Films with (010) faces and their calculated ionisation energy and band gap

Calculated values of the ionisation energy and band gap are reported for 10 films with (010) faces. All calculations were performed with VASP 6.6.1 at the LDA level. The geometries used here were obtained from an earlier relaxation with PBE.

| crystal | crystal structure | film | ionisation energy (eV) | band gap (eV) |
|---|---|---|---|---|
| Ba2Sn(010) | Pnma | 11.4 Å | 2.656 | 0.2 |
| Cu2GeS3(010) | Cc | 17.0 Å | 5.298 | 0.3 |
| Ge2SnTe3(010) | Cm | 4.3 Å | 4.860 | 0.6 |
| Bi2Sb2Te3Se3(010) | Cm | 8.4 Å | 5.170 | 0.8 |
| YScInN3(010) | – | 7 Å, Y at the surface | 4.248 | 1.1 |
| GeSnO4(010) | Cmmm | 6.6 Å | 8.019 | 1.2 |
| BiSeI(010) | Pnma | 8.4 Å | 5.956 | 1.8 |
| Zn2CdSe2S(010) | Cm | 4.1 Å | 6.131 | 2.2 |
| ZrHfO4(010) | Cmmm | 10.4 Å | 7.291 | 2.6 |
| YTaO4(010) | P2/c | 16.6 Å | 7.865 | 4.0 |

As a general tendency, crystals whose band gap is larger also have a higher ionisation energy. This tendency is not followed by YScInN3(010) and Cu2GeS3(010). Although the band gap of YScInN3(010) is larger (1.1 eV against 0.3 eV), its ionisation energy of 4.248 eV is lower than the 5.298 eV of Cu2GeS3(010). The trend is also broken by Zn2CdSe2S(010) and GeSnO4(010), since the band gap of Zn2CdSe2S(010) (2.2 eV) is larger than that of GeSnO4(010) (1.2 eV), while the ionisation energy of Zn2CdSe2S(010) (6.131 eV) is lower than that of GeSnO4(010) (8.019 eV). Averaged over the 3 crystals that contain oxygen, the ionisation energy amounts to 7.725 eV. The average over the rest of the table is 4.903 eV.